# Films with (11-20) faces, with calculated net spin moment per atom and density of states near the Fermi level

Here you will find 7 films with (11-20) faces, each with its net spin moment per atom and density of states near the Fermi level. None of these values are measured. They come from LDA calculations run in VASP. All crystal structures were first relaxed with PBE, and the calculations were then done on those structures.

| crystal | crystal structure | film | net moment per atom (μB) | DOS within 0.2 eV of the Fermi level (states/eV per atom) |
|---|---|---|---|---|
| Ta3Mo2N5(11-20) | – | 7 Å, Mo at the surface | 0.00 | 0.65 |
| Ta3V2N5(11-20) | – | 7 Å, V at the surface | 0.25 | 0.64 |
| Cr2W3N5(11-20) | – | 7 Å, Cr at the surface | 0.47 | 0.57 |
| MnNiGe(11-20) | P6_3/mmc | 8.2 Å | 1.04 | 0.84 |
| MnCoS2(11-20) | R-3m | 5.3 Å | 1.05 | 0.95 |
| CoRh(11-20) | WC type | 8.0 Å | 1.23 | 1.76 |
| MnCrTe2(11-20) | R3m | 8.9 Å | 1.94 | 0.95 |

The net spin moment per atom ranges from 0.00 μB for Ta3Mo2N5(11-20) to 1.94 μB for MnCrTe2(11-20). Across the table, a larger net spin moment per atom tends to go with a higher density of states near the Fermi level. Compare Cr2W3N5(11-20) with Ta3Mo2N5(11-20). Although Cr2W3N5(11-20) has the larger net spin moment per atom (0.47 μB, against 0.00 μB), its density of states near the Fermi level of 0.57 states/eV per atom is lower than the 0.65 states/eV per atom of Ta3Mo2N5(11-20). The mean net spin moment per atom is 0.24 μB among the 3 crystals that contain nitrogen and 1.31 μB among the others.